Using PBE in the unnamed plane-wave code, the in-plane Young's modulus, mean nearest-neighbour distance and band gap were calculated for 13 single layers, and these values make up the table below.

```
crystal	in-plane Young's modulus (N/m)	mean nearest-neighbour distance (Å)	band gap (eV)
GaTe	53.79	2.59	1.43
PtSe2	66.84	2.53	1.40
GaInSe2	53.45	2.59	1.38
Ga4Te2SeS	59.95	2.49	1.34
Ba5SnO6	23.04	2.41	0.62
As2Te3	34.90	2.73	0.58
Si3SnSe4S4	82.22	2.43	0.22
GaInTe3	47.47	2.75	0.16
ReSeS	83.19	2.45	0.00
ZrSnSe4	42.70	2.71	0.00
Ti3SnS8	61.09	2.46	0.00
VCr3Cl4O4	118.41	2.10	0.00
VCrCl2O2	102.01	2.10	0.00
```

The mean nearest-neighbour distance and the in-plane Young's modulus appear to be inversely linked, since a larger mean nearest-neighbour distance generally comes with a lower in-plane Young's modulus in this set. One exception can be seen when comparing GaTe with Ba5SnO6. Although GaTe has the larger mean nearest-neighbour distance (2.59 Å against 2.41 Å), its in-plane Young's modulus of 53.79 N/m is higher than that of Ba5SnO6, which is 23.04 N/m. The two ends of the range of in-plane Young's modulus are VCr3Cl4O4, with the highest in-plane Young's modulus of 118.41 N/m, and Ba5SnO6, with the lowest in-plane Young's modulus of 23.04 N/m.